Point defects in crystals that contain lithium: maximum atomic spin moment and maximum gap near the Fermi level

Here we collect the maximum atomic spin moment and maximum gap near the Fermi level of 9 point defects in crystals that contain lithium. The values come from calculations with r2SCAN, run in VASP 6.6.1. A separate relaxation with PBEsol gave the crystal structures used here.

| crystal | crystal structure | defect | max. spin moment of an atom (μB) | max. gap near the Fermi level (eV) |
|---|---|---|---|---|
| Li5SbO5 | C2/m | Li vacancy (site 1 of 3), cell of 43 atoms | 0.10 | 3.75 |
| Cs2LiIrC6N6 | Fm-3m | Cs vacancy, cell of 31 atoms | 0.25 | 5.83 |
| LiAlS2 | P3m1 | Sn-doped, cell of 36 atoms | 0.24 | 0.98 |
| LiCl | rock salt | Se-doped, cell of 54 atoms | 0.46 | 5.76 |
| Li4NF | I4_1/a | F interstitial, cell of 25 atoms | 0.25 | 2.53 |
| LiInO2 | I4_1/amd | Li-on-In antisite, +1.2% biaxial strain in the (001) plane, cell of 32 atoms | 0.21 | 2.51 |
| LiMgN | Pnma | Li-on-Mg antisite, cell of 24 atoms | 0.14 | 2.91 |
| CaLi2GeSO3 | Cm | Sb-doped, cell of 32 atoms | 0.20 | 1.85 |
| LiAlH4 | Cmm2 | Al vacancy, +0.75% biaxial strain in the (110) plane, cell of 47 atoms | 0.26 | 2.72 |

We find no clear link between the maximum atomic spin moment and the maximum gap near the Fermi level here. The maximum gap near the Fermi level is largest for the Cs vacancy in Cs2LiIrC6N6, at 5.83 eV. It is smallest for Sn-doped LiAlS2, at 0.98 eV.